### Band gaps: values for crystals that contain germanium

The following entries cover 9 crystals that contain germanium. Their band gaps are calculated values, obtained with LDA in GPAW. Structural relaxation had been carried out earlier with PBEsol. The column of mean atomic mass is fixed by the formula of each crystal and is not a computed result.

| crystal | structure | band gap (eV) | mean atomic mass (u) |
|---|---|---|---|
| Ta2W2Si5Ge3 | Pm | 0.000 | 91 |
| NiPd3Si3Ge | Pm | 0.000 | 67 |
| Si4Ge5Sn2C | P3m1 | 0.000 | 60 |
| K2Ge2Br3Cl3 | P-4m2 | 0.325 | 57 |
| Si5Ge3 | Cm | 0.438 | 45 |
| ZrTiGe2O6 | Pmm2 | 1.501 | 38 |
| Si4GeC | Cm | 0.000 | 33 |
| Ge2SiN4 | P2_1/m | 2.908 | 33 |
| TiGe2O6 | C2 | 4.056 | 32 |

A mean band gap of 0.558 eV is found for the 6 crystals that contain silicon, and one of 1.961 eV for the remainder. There is a general tendency for the band gap to be smaller in crystals with a higher mean atomic mass. The tendency does not hold for K2Ge2Br3Cl3 and Si4GeC. With a mean atomic mass of 57 u, K2Ge2Br3Cl3 exceeds Si4GeC (33 u), while its band gap of 0.325 eV is larger than the 0.000 eV of Si4GeC.

Calculations of this kind do not show whether all of these crystals can be made, and some exist only on paper.